The density of states near the Fermi level, work function and surface energy of 12 films with (100) faces appear in the table that follows. They come from calculations with PBEsol, carried out in Quantum ESPRESSO.

| crystal | crystal structure | film | DOS within 0.2 eV of the Fermi level (states/eV per atom) | work function (eV) | surface energy (J/m²) |
|---|---|---|---|---|---|
| NaZnSb(100) | P4/nmm | 6.6 Å | 0.13 | 3.5 | 0.5 |
| Si2Ge2SnC(100) | Imm2 | 7.2 Å | 0.28 | 4.8 | 0.8 |
| LaSn2(100) | Cmmm | 9.1 Å | 0.35 | 3.5 | 0.9 |
| PdPtSi2(100) | Pmn2_1 | 7.1 Å | 0.38 | 4.9 | 1.7 |
| Ti5VN6(100) | C2/m | 18.8 Å | 0.45 | 3.0 | 1.3 |
| TiPtSi2(100) | Pmn2_1 | 8.1 Å | 0.49 | 4.5 | 1.3 |
| ZrHfTi2N4(100) | I4/mmm | 4.4 Å | 0.50 | 2.6 | 1.6 |
| TaNbAsP(100) | Imm2 | 6.7 Å | 0.53 | 4.8 | 2.6 |
| MoSiGe(100) | I4mm | 8.1 Å | 0.63 | 4.8 | 2.6 |
| NiPtW(100) | Imm2 | 5.4 Å | 0.69 | 5.0 | 2.8 |
| CoMoGe2(100) | P2_1 | 9.6 Å | 0.76 | 4.6 | 2.1 |
| HfTiAg(100) | I4mm | 6.1 Å | 1.30 | 3.7 | 2.0 |

- No crystal in the table exceeds the surface energy of NiPtW(100), which is 2.8 J/m², and none falls below that of NaZnSb(100), which is 0.5 J/m².
- As a general tendency, where the density of states near the Fermi level is higher, the surface energy is higher too.
- This does not hold for every pair. Although the density of states near the Fermi level of HfTiAg(100) (1.30 states/eV per atom) is higher than that of TaNbAsP(100) (0.53 states/eV per atom), the surface energy of HfTiAg(100) is lower: 2.0 J/m² against 2.6 J/m².